Using VASP 6.6.1 with HSE06, minimum direct gap, electron affinity and ionisation energy were computed for 12 films that contain gallium, and these values make up the table below.

| crystal | crystal structure | film | minimum direct gap (eV) | electron affinity (eV) | ionisation energy (eV) |
|---|---|---|---|---|---|
| TaGaO4(001) | P2/c | 12.4 Å | 4.620 | 3.4 | 7.97 |
| GaHO2(010) | Pnma | 7.4 Å | 4.371 | 3.4 | 7.73 |
| Ga2O3(100) | Pbcn | 11.0 Å | 4.102 | 3.5 | 7.53 |
| SrAlGaS4(100) | P4/nbm | 11.0 Å | 4.019 | 3.2 | 7.13 |
| SrAlGaSe4(100) | P4/nbm | 7.7 Å | 3.536 | 3.3 | 6.78 |
| Zn2GaNO2(100) | Cmc2_1 | 4.8 Å | 3.018 | 3.1 | 6.11 |
| GaBiO3(001) | Pcca | 5.0 Å | 3.643 | 2.3 | 5.93 |
| GaBN2(11-20) | P3m1 | 5.7 Å | 3.164 | 2.7 | 5.86 |
| GaAlSb2(110) | I-42d | 4.3 Å | 2.008 | 3.6 | 5.38 |
| Al3Ga3Sb2As3P(010) | Cm | 18.4 Å | 1.670 | 4.0 | 5.32 |
| GaCdSbSe(11-20) | R3m | 19.4 Å | 1.353 | 3.9 | 5.26 |
| ScGaN2(10-10) | R-3m | 4.5 Å | 0.799 | 2.6 | 3.32 |

The electron affinity ranges from 2.3 eV for GaBiO3(001) up to 4.0 eV for Al3Ga3Sb2As3P(010). Within this table, electron affinity and minimum direct gap show no clear relation. Among the crystals, 3 contain antimony. Their mean electron affinity is 3.8 eV, while that of the others is 3.1 eV.